### Maximum atomic spin moment, mean nearest-neighbour distance and density of crystals of two elements

For 7 crystals of two elements, the maximum atomic spin moment, mean nearest-neighbour distance and density were calculated with r2SCAN, using the unnamed code, and the results are collected in the following table.

```
crystal           max. spin moment of an atom (μB)  mean nearest-neighbour distance (Å)  density (g/cm³)
FeMo (P4/nmm)                                2.695                                 2.60              9.1
VO2 (Pnma)                                   0.848                                 1.84              4.4
FeMo (CsCl type)                             2.575                                 2.61              9.2
FeCo (CsCl type)                             3.096                                 2.46              8.3
CrBr2 (rutile)                               3.571                                 2.53              4.1
FePt3 (P4/mmm)                               3.610                                 2.74             18.2
CoCu (CsCl type)                             1.875                                 2.44              9.1
```

FePt3 stands at the upper end of the range, with a density of 18.2 g/cm³, and CrBr2 at the lower end, with 4.1 g/cm³. As a rule, though with some exceptions, the crystals with a larger mean nearest-neighbour distance are also those with a higher density. CrBr2 departs from this tendency. Its mean nearest-neighbour distance is larger than that of CoCu (2.53 Å against 2.44 Å), yet its density is lower (4.1 g/cm³ against 9.1 g/cm³). Of the crystals in the table, 4 contain iron. Their mean density is 11.2 g/cm³, while that of the remaining crystals is 5.9 g/cm³.